# Crystals that contain gold: calculated volume per atom and density

Calculations with PBE in Quantum ESPRESSO yielded the volume per atom and density of 10 crystals that contain gold, which are listed below. The mean atomic mass was obtained from the formula and not from the calculations.

| crystal | volume per atom (Å³) | mean atomic mass (u) | density (g/cm³) |
|---|---|---|---|
| Sr2NbAuO6 (Fm-3m) | 14.074 | 56 | 6.6 |
| Au2GePbSe4 (I-4) | 29.056 | 124 | 7.1 |
| Au4N3Cl3 (C2) | 19.537 | 94 | 8.0 |
| AuSn2Sb (P-3m1) | 27.449 | 139 | 8.4 |
| Zr4CoAu (I422) | 19.797 | 103 | 8.7 |
| NaAu2 (cubic Laves) | 20.880 | 139 | 11.1 |
| AgAu (NiAs type) | 21.330 | 152 | 11.9 |
| Cu2AuPt (F-43m) | 14.730 | 130 | 14.6 |
| MnAu4 (I4/m) | 17.274 | 169 | 16.2 |
| AuPt (R-3m) | 16.674 | 196 | 19.5 |

The volume per atom is largest for Au2GePbSe4 (29.056 Å³) and smallest for Sr2NbAuO6 (14.074 Å³). A comparison of the volume per atom with the density reveals no clear trend for the crystals listed. Density follows directly from two quantities, the mean atomic mass and the volume per atom, as their ratio. When these are expressed in u and Å³, respectively, the factor 1.6605 converts the ratio to g/cm³.